I calculated the band gap, density and volume per atom of 13 crystals that contain gallium with LDA, using the unnamed code, and collected the results in the following table.

\begin{tabular}{lrrrr}
\hline
crystal & structure & band gap (eV) & density (g/cm³) & volume per atom (Å³) \\
\hline
Ga2O3 & R-3c & 3.04 & 6.6 & 9.4 \\
GaAl3N4 & Pm & 3.77 & 4.1 & 10.4 \\
GaAlN2 & Cm & 3.16 & 4.9 & 10.6 \\
Al2Ga3N5 & P3m1 & 2.39 & 5.2 & 10.7 \\
Ga3AlN4 & Cm & 2.47 & 5.6 & 10.8 \\
GaN & zinc blende & 1.96 & 6.3 & 11.1 \\
GaCo & CsCl type & 0.00 & 9.6 & 11.1 \\
GaPt & P2\_13 & 0.00 & 15.3 & 14.4 \\
ScGa & Cmcm & 0.00 & 5.1 & 18.7 \\
GaSe & P6\_3/mmc & 0.85 & 5.3 & 23.5 \\
GaSb3 & Fm-3m & 0.00 & 7.6 & 23.8 \\
GaInAs2 & R3m & 0.00 & 5.6 & 24.7 \\
GaGeTe & R-3m & 0.03 & 5.6 & 26.5 \\
\hline
\end{tabular}

I found that a larger volume per atom usually went together with a smaller band gap. GaSe and GaCo went against this. With 23.5 Å³, GaSe had a larger volume per atom than GaCo, which had 11.1 Å³. Even so, the band gap of GaSe, 0.85 eV, was larger than that of GaCo, 0.00 eV. Averaged over the 4 crystals that contain aluminium, the band gap was 2.95 eV. For the other crystals it was 0.65 eV.

Volumes calculated with LDA are usually a little smaller than measured values, so the resulting densities are a little too high.